# Crystals that contain phosphorus, calculated maximum zone-centre phonon frequency without LO shift, elastic constant C12 and elastic constant C11

Calculated values (LDA, GPAW 26.7.0) of the maximum zone-centre phonon frequency without LO shift, elastic constant C12 and elastic constant C11 are listed for 11 crystals that contain phosphorus.

```
crystal,"max. phonon at Γ, no LO shift (cm⁻¹)",C12 (GPa),C11 (GPa)
NaCdP (P6_3mc),292,46.1,112
HfPI (P3m1),311,23.9,107
In4SbP3 (P-43m),304,48.7,89
InB3P4 (I-42m),738,84.4,237
GaAlP2 (P-4m2),441,38.4,167
InBPN (P3m1),946,77.1,267
GaP (zinc blende),373,67.7,142
GaBP2 (P3m1),716,56.3,221
In4SbP3 (I-42m),327,50.6,91
Al4AsP3 (P-43m),430,66.0,128
GaTlAsP (R3m),347,44.7,119
```

Range of the maximum zone-centre phonon frequency without LO shift: from 292 cm⁻¹ for NaCdP to 946 cm⁻¹ for InBPN. In most cases, the crystal with the higher elastic constant C11 also has the higher maximum zone-centre phonon frequency without LO shift. An exception: the elastic constant C11 of NaCdP is higher than that of In4SbP3 (I-42m) (112 GPa against 91 GPa), but its maximum zone-centre phonon frequency without LO shift is lower (292 cm⁻¹ against 327 cm⁻¹). Average maximum zone-centre phonon frequency without LO shift of the 3 crystals that contain boron: 800 cm⁻¹. Of the others: 353 cm⁻¹.